Listed below are 6 crystals that contain tin together with their Young's modulus, volume per atom and bulk modulus, as calculated with LDA in SIESTA 5.4.2. The mean atomic mass is not a result of the calculations. It follows directly from the chemical formula.

| crystal | mean atomic mass (u) | Young's modulus (GPa) | volume per atom (Å³) | bulk modulus (GPa) |
|---|---|---|---|---|
| Ca3SnTe4 (Pm-3m) | 93.7 | 66 | 30.703 | 46 |
| SiSn (wurtzite) | 73.4 | 96 | 26.658 | 64 |
| BaSnO2 (P4mm) | 72.0 | 93 | 17.218 | 73 |
| HgSnS2 (R-3m) | 95.9 | 39 | 21.413 | 77 |
| SnC (R-3m) | 65.4 | 140 | 16.296 | 111 |
| LiAlPtSn (F-43m) | 86.9 | 58 | 15.811 | 114 |

The volume per atom spans a range from 15.811 Å³ for LiAlPtSn to 30.703 Å³ for Ca3SnTe4. The volume per atom and the bulk modulus broadly run against each other: where the volume per atom is larger, the bulk modulus is usually lower. Compare HgSnS2 with BaSnO2. Although HgSnS2 has the larger volume per atom (21.413 Å³ versus 17.218 Å³), its bulk modulus of 77 GPa is higher than that of BaSnO2, which is 73 GPa.